Point defects in crystals that contain oxygen: maximum atomic spin moment and maximum gap near the Fermi level

Listed below are 8 point defects in crystals that contain oxygen together with their maximum atomic spin moment and maximum gap near the Fermi level. All values were obtained from HSE06 calculations performed in VASP 6.6.1. The geometries used here were obtained from an earlier relaxation with r2SCAN.

| crystal | crystal structure | defect | max. spin moment of an atom (μB) | max. gap near the Fermi level (eV) |
|---|---|---|---|---|
| BiFeO3 | R3c | As-doped, cell of 40 atoms | 4.13 | 1.9 |
| ZnO | zinc blende | As-doped, cell of 32 atoms | 0.30 | 1.9 |
| MgO2 | Pa-3 | 12.5% B | 0.29 | 2.0 |
| ScZrTaO6 | P4_2nm | Ta vacancy, cell of 35 atoms | 1.05 | 2.2 |
| Ba6Ni5O15 | R32 | Pd-doped, cell of 26 atoms | 1.70 | 2.4 |
| Fe2Se3O9 | P6_3/m | Fe-on-Se antisite, cell of 28 atoms | 4.23 | 2.6 |
| La2O3 | P-3m1 | Ti-doped, cell of 45 atoms | 0.83 | 3.5 |
| LaAsO4 | I4_1/a | Ge-doped, cell of 24 atoms | 0.21 | 5.4 |

No systematic connection between the maximum atomic spin moment and the maximum gap near the Fermi level is apparent in these data.